**Crystals of space group Cmmm that contain silicon and their Debye temperature, volume per atom and minimum optical phonon frequency**

This covers 12 crystals of space group Cmmm that contain silicon. For each one the table gives Debye temperature, volume per atom and minimum optical phonon frequency, calculated with MACE-MPA-0 in MACE 0.3.16.

```
crystal,elastic Debye temperature (K),volume per atom (Å³),min. optical phonon at Γ (cm⁻¹)
Ni5Si3,477.6,10.987,-35.9
Hf3TiSi4,311.6,18.254,75.9
HfSiGe2O8,690.1,9.923,105.0
TaW3Si8,596.3,13.705,112.3
HfSiSn2O8,576.7,11.373,114.8
VW3Si8,626.6,13.369,117.2
SiGeSn2O8,659.3,10.648,127.4
TiWSi4,628.5,13.434,136.6
Si2GeSnO8,796.3,9.539,149.0
NbWSi4,630.9,13.892,149.1
SiGe2SnO8,722.5,9.944,160.8
SiGeO4,907.3,8.871,192.3
```

If you sort by Debye temperature, the minimum optical phonon frequency mostly rises along with it. A higher Debye temperature tends to mean a higher minimum optical phonon frequency. The trend breaks for HfSiGe2O8 and VW3Si8. Their Debye temperatures are 690.1 K and 626.6 K, their minimum optical phonon frequencies 105.0 cm⁻¹ and 117.2 cm⁻¹. So HfSiGe2O8 has the higher Debye temperature but a lower minimum optical phonon frequency. The minimum optical phonon frequency ranges from -35.9 cm⁻¹ for Ni5Si3 to 192.3 cm⁻¹ for SiGeO4. Of these crystals, 5 contain germanium. Their mean minimum optical phonon frequency is 146.9 cm⁻¹, against 95.7 cm⁻¹ for the rest.

If a phonon frequency in the table is negative, read it as imaginary. That tells us the structure is unstable in this form.